The table lists the mean nearest-neighbour distance, density and formation energy of 6 crystals that contain zinc, calculated with PET-MAD-S 1.6 in UPET 0.3.1.

| crystal | structure | mean nearest-neighbour distance (Å) | density (g/cm³) | formation energy (eV/atom) |
|---|---|---|---|---|
| ZrZnF6 | R-3 | 2.01 | 3.848 | -3.51 |
| ZnP2 | P2_1/c | 2.24 | 3.592 | -0.34 |
| ZnGa2S4 | Ama2 | 2.27 | 3.759 | -0.91 |
| HfTiV2Zn12 | I4/mmm | 2.68 | 8.053 | -0.17 |
| ZnAl | Cm | 2.75 | 5.013 | 0.03 |
| ZnAg3Pt4 | I4/mmm | 2.79 | 15.444 | -0.12 |

ZnAg3Pt4 tops the table in density with 15.444 g/cm³. ZnP2 sits at the bottom with 3.592 g/cm³. A higher density usually goes with a larger mean nearest-neighbour distance in this set. Compare ZrZnF6 and ZnP2. The density of ZrZnF6 is higher, 3.848 g/cm³ against 3.592 g/cm³, yet its mean nearest-neighbour distance of 2.01 Å is smaller than the 2.24 Å of ZnP2.